**Calculated densities of states near the Fermi level for crystals of space group P-3m1**

The values below were calculated, not measured. They cover densities of states near the Fermi level for 11 crystals of space group P-3m1 and were obtained with WC in GPAW. The structures used here came from an earlier relaxation with r2SCAN. Mean atomic masses were taken from the formulas and were not a result of the calculations.

```
crystal,DOS within 0.2 eV of the Fermi level (states/eV per atom),mean atomic mass (u)
NiRh2Ge3,0.53,80.40
Mg2CdBi2,0.30,115.80
CaGa2H2,0.06,36.31
Cu2Ag,0.29,78.32
Ga2PbH2,0.18,69.73
Ga3AsP2,0.45,57.67
SrGa2H2,0.05,45.82
PtMo,1.08,145.52
RuMo,1.05,98.51
IrMo,0.95,144.09
Al3NiRh2,0.61,57.58
```

Of the crystals listed, PtMo had the highest density of states near the Fermi level, 1.08 states/eV per atom, and SrGa2H2 the lowest density of states near the Fermi level, 0.05 states/eV per atom. In most pairs of crystals, the one with the higher mean atomic mass also had the higher density of states near the Fermi level.

Against this tendency, Mg2CdBi2 had a higher mean atomic mass than Al3NiRh2 (115.80 u and 57.58 u) but a lower density of states near the Fermi level (0.30 states/eV per atom and 0.61 states/eV per atom). The tendency also failed for Cu2Ag compared with Ga3AsP2: the mean atomic mass was 78.32 u for Cu2Ag and 57.67 u for Ga3AsP2, so Cu2Ag had the higher mean atomic mass, but the density of states near the Fermi level of Cu2Ag (0.29 states/eV per atom) was lower than that of Ga3AsP2 (0.45 states/eV per atom). Crystals that contain molybdenum, 3 in all, averaged 1.03 states/eV per atom in density of states near the Fermi level, against 0.31 states/eV per atom for the remaining ones.